# Crystals that contain indium compared by mean nearest-neighbour distance and minimum direct gap

Below are mean nearest-neighbour distance and minimum direct gap of 14 crystals that contain indium. None of the values is measured. They were computed in VASP 6.6.1 with PBEsol. The mean atomic mass column needs no calculation. The formula alone fixes it.

```
crystal              mean nearest-neighbour distance (Å)  minimum direct gap (eV)  mean atomic mass (u)
AlGaInSb3 (Imm2)                                   2.692                     0.19                    96
YIn3C3 (P6_3/mmc)                                  2.305                     0.41                    67
GaIn5P6 (P31m)                                     2.465                     0.72                    69
Ga4InN5 (I-4m2)                                    1.972                     0.99                    46
Ga3InN4 (Pmn2_1)                                   1.962                     1.00                    48
Cs2LiInCl6 (P4/mmm)                                2.692                     1.27                    60
Al2InP3 (Cm)                                       2.392                     1.72                    44
Sc2GaInN4 (C2/m)                                   2.195                     1.78                    41
In6MoO12 (R-3)                                     2.021                     2.17                    51
LiHf2InO6 (Pmm2)                                   2.002                     2.30                    57
Sr2TaInO6 (P4/mmm)                                 2.145                     2.32                    57
InPO4 (Pnma)                                       1.631                     3.04                    35
Y3Sc2In3O12 (R3)                                   2.117                     3.06                    45
Al3InO6 (R32)                                      1.896                     3.70                    29
```

Sorting by mean atomic mass roughly sorts by mean nearest-neighbour distance too. The crystals with a higher mean atomic mass mostly show a larger mean nearest-neighbour distance. LiHf2InO6 and Al2InP3 form an exception. LiHf2InO6 has a higher mean atomic mass (57 u against 44 u). Its mean nearest-neighbour distance is smaller all the same (2.002 Å against 2.392 Å). One more case is Ga3InN4 against Sc2GaInN4. For mean atomic mass, Ga3InN4 has 48 u and Sc2GaInN4 has 41 u. For mean nearest-neighbour distance, Ga3InN4 has 1.962 Å and Sc2GaInN4 has 2.195 Å. Ga3InN4 thus combines the higher mean atomic mass with the smaller mean nearest-neighbour distance.